### Worked example: formation energy, band gap and volume per atom of crystals of space group Pnma

Let us work through a set of 6 crystals of space group Pnma. Their formation energy, band gap and volume per atom were calculated with SIESTA at the optB88-vdW level and are listed below. One column is different: the mean atomic mass is simply taken from the formula of each crystal.

| crystal | formation energy (eV/atom) | band gap (eV) | volume per atom (Å³) | mean atomic mass (u) |
|---|---|---|---|---|
| TaIrSi | -0.73 | 0.00 | 15.1 | 134 |
| PbICl | -1.46 | 2.64 | 30.4 | 123 |
| NbIrSi | -0.78 | 0.00 | 15.2 | 104 |
| ZrIrSi | -1.09 | 0.00 | 16.4 | 104 |
| SnICl | -1.32 | 2.26 | 30.2 | 94 |
| GeICl | -1.08 | 2.44 | 29.3 | 78 |

In the sequence GeICl 2.44 eV, SnICl 2.26 eV, PbICl 2.64 eV, only one element is replaced by the next one down its group, but the band gap changes direction along the way. As a rule, volume per atom and band gap move together in this table. A larger volume per atom tends to come with a larger band gap, though not in every case. A departure from this is found for SnICl and GeICl. Although the volume per atom of SnICl is larger (30.2 Å³ versus 29.3 Å³), its band gap is smaller (2.26 eV versus 2.44 eV). The mean band gap is 2.45 eV for the 3 crystals that contain chlorine and 0.00 eV for those that do not.